## Calculated density of states near the Fermi level and outward shift of the neighbours of point defects in crystals that contain sulfur

Calculations with VASP 6.6.1 at the PBEsol level have now been completed for 8 point defects in crystals that contain sulfur, and the table gives their density of states near the Fermi level and outward shift of the neighbours.

| crystal | crystal structure | defect | DOS within 0.4 eV of the Fermi level (states/eV per atom) | mean outward shift of neighbours (Å) |
|---|---|---|---|---|
| MnS2 | Pa-3 | S vacancy, cell of 23 atoms | 0.79 | 0.02 |
| ReMoTe2S2 | Imm2 | Te vacancy (next to 1 Mo and 2 Re), cell of 23 atoms | 0.39 | 0.04 |
| TaPbS2 | P6_3/mmc | Ta-on-Pb antisite, cell of 32 atoms | 0.44 | -0.34 |
| TaS2 | – | S-on-Ta antisite, sheet, cell of 36 atoms | 0.49 | 0.10 |
| CaYPS | Pmmm | Ca vacancy, −1.6% biaxial strain in the (100) plane, cell of 31 atoms | 0.23 | 0.01 |
| Mg5TeS4 | R-3m | Mg vacancy (site 2 of 3), cell of 29 atoms | 0.15 | 0.08 |
| Pd3Bi2S2 | R-3m | Bi-on-S antisite, cell of 28 atoms | 0.39 | 0.11 |
| PdSeS | P2_1/c | Pd vacancy (next to 4 S), cell of 23 atoms | 0.28 | 0.13 |

The highest density of states near the Fermi level in the table belongs to the S vacancy in MnS2, at 0.79 states/eV per atom, and the lowest to the Mg vacancy in Mg5TeS4, at 0.15 states/eV per atom. As far as this table goes, knowing the density of states near the Fermi level says little about the outward shift of the neighbours.